Here we collect the shear moduli of 6 crystals that contain tellurium. The values come from calculations with SevenNet-0+D3(BJ), run in SevenNet. The column for mean atomic mass does not come from the calculations. It is taken from the formula.

| crystal | structure | shear modulus (GPa) | mean atomic mass (u) |
|---|---|---|---|
| MgTe | NiAs type | 19 | 76 |
| Mo2TeSe3 | P-3m1 | 18 | 93 |
| SbAsTeSe2 | R3m | 12 | 96 |
| Li2GePbTe4 | I-4 | 3 | 101 |
| Bi2TeSe2 | Cm | 12 | 141 |
| In4Te3S3 | P1 | 7 | 94 |

In most cases, a higher shear modulus comes with a lower mean atomic mass. An exception is Bi2TeSe2. Its shear modulus of 12 GPa is higher than the 7 GPa of In4Te3S3. Its mean atomic mass of 141 u is higher than the 94 u of In4Te3S3. The shear modulus ranges from 3 GPa for Li2GePbTe4 to 19 GPa for MgTe.